# Calculated minimum direct gap, formation energy and lattice parameter c of crystals of space group P4/mbm that contain fluorine

Below are 6 crystals of space group P4/mbm that contain fluorine with their minimum direct gap, formation energy and lattice parameter c. Each value was computed in VASP at the r2SCAN level.

```
crystal	minimum direct gap (eV)	formation energy (eV/atom)	c (Å)
Tl3GeF7	3.9	-2.35	5.9408
Cs3PtF5	3.3	-2.45	6.6239
Cs3PdF5	2.7	-2.51	6.6570
Cs3NiF5	1.9	-2.63	6.4711
K3SiF7	7.1	-3.33	5.5207
RbAlF4	8.3	-3.68	6.2898
```

The lattice parameter c spans from 5.5207 Å for K3SiF7 to 6.6570 Å for Cs3PdF5. A larger minimum direct gap usually goes with a smaller lattice parameter c in this table. Not all pairs follow the trend. Cs3PtF5 has a larger minimum direct gap than Cs3NiF5 (3.3 eV vs. 1.9 eV). Its lattice parameter c is larger, though: 6.6239 Å vs. 6.4711 Å. Mean lattice parameter c: 6.5840 Å for the 3 crystals that contain caesium, 5.9171 Å for the others. Only one element is swapped, moving down its group. The lattice parameter c shows no steady trend: Cs3NiF5 6.4711 Å, Cs3PdF5 6.6570 Å, Cs3PtF5 6.6239 Å.